The table below lists the density of states near the Fermi level and net spin moment per atom I have calculated so far for 6 films with (0001) faces that contain cobalt, using WC in FLEUR MaX-R8.1. All structures were relaxed beforehand with PBEsol, and I kept them fixed for the calculations reported here.

```
crystal	crystal structure	film	DOS within 0.2 eV of the Fermi level (states/eV per atom)	net moment per atom (μB)
CoNi3(0001)	P6_3/mmc	8.0 Å	1.39	0.945
Co3Rh2(0001)	–	10 Å, Rh at the surface	1.34	1.160
CoIr2(0001)	CdI2 type	19.1 Å	1.26	0.544
Co3Ir2(0001)	–	10 Å, Ir at the surface	1.12	1.049
Co3Mo(0001)	P6_3/mmc	8.1 Å	1.06	0.328
Co(0001)	P6_3/mmc	9.9 Å	0.95	1.611
```

Co(0001) comes out with the largest net spin moment per atom in the table, 1.611 μB, while the smallest net spin moment per atom, 0.328 μB, belongs to Co3Mo(0001). Knowing the net spin moment per atom of a crystal here tells me little about its density of states near the Fermi level.